Computed mean nearest-neighbour distance, density of states near the Fermi level, density and band gap for crystals that contain oxygen

This table collects calculated mean nearest-neighbour distance, density of states near the Fermi level, density and band gap for 11 crystals that contain oxygen, obtained with PBEsol in GPAW 26.7.0.

```
crystal                    mean nearest-neighbour distance (Å)  DOS within 0.2 eV of the Fermi level (states/eV per atom)  density (g/cm³)  band gap (eV)
HfVO4 (Cmmm)                                              1.96                                                        0.6             7.26           0.00
YTiAl2O6 (P4/mmm)                                         1.96                                                        0.3             4.92           0.00
TaO2 (rutile)                                             2.01                                                        0.4            10.08           0.00
ZnAg2SnO4 (P-3m1)                                         2.06                                                        0.5             6.96           0.00
AlSbSe2O2 (Cmmm)                                          2.13                                                        0.4             5.56           0.00
MoPbO3 (cubic perovskite)                                 2.15                                                        0.4             9.32           0.00
Ba2TaOsO6 (P4/mmm)                                        2.16                                                        0.4             9.34           0.00
NaWO2 (R-3m)                                              2.18                                                        0.2             9.65           0.00
CaAgO2 (Cmme)                                             2.19                                                        0.2             5.70           0.00
BaNb2PbO6 (P4/mmm)                                        2.19                                                        0.3             7.81           0.00
Hf2TiP2O (I4/mmm)                                         2.28                                                        0.7             8.67           0.00
```

No clear trend links the mean nearest-neighbour distance to the density here.